Formation energy, density and mean nearest-neighbour distance of 11 crystals of space group P4/mmm, from PBEsol calculations in VASP 6.6.1. Unlike the other columns, mean atomic mass follows directly from the formula.

| crystal | formation energy (eV/atom) | density (g/cm³) | mean atomic mass (u) | mean nearest-neighbour distance (Å) |
|---|---|---|---|---|
| SrCa6Pb | -0.1564 | 2.99 | 66.9 | 3.59 |
| Pb2SeS | -0.5345 | 8.05 | 131.4 | 3.00 |
| Mg3Ag2P2Se | -0.4587 | 4.89 | 53.7 | 2.69 |
| InPt5As | -0.3452 | 17.09 | 166.4 | 2.60 |
| MnZn4Ni3 | -0.1749 | 8.64 | 61.6 | 2.49 |
| FeCo6Pt | 0.0039 | 11.24 | 75.6 | 2.48 |
| CuRu2 | 1.1423 | 9.90 | 88.6 | 2.45 |
| Co2Cu | 0.8325 | 7.71 | 60.5 | 2.34 |
| CaNb2PbO6 | -2.4882 | 6.82 | 52.9 | 2.16 |
| Sr2CrCoO6 | -2.1775 | 5.86 | 38.2 | 2.02 |
| LaAl7N8 | -1.0399 | 4.59 | 27.5 | 1.96 |

Mean nearest-neighbour distance is largest for SrCa6Pb (3.59 Å) and smallest for LaAl7N8 (1.96 Å). Mostly, a crystal with a higher mean atomic mass also has a larger mean nearest-neighbour distance. CuRu2 and Mg3Ag2P2Se go against this. CuRu2 has the higher mean atomic mass (88.6 u against 53.7 u) but a smaller mean nearest-neighbour distance (2.45 Å against 2.69 Å).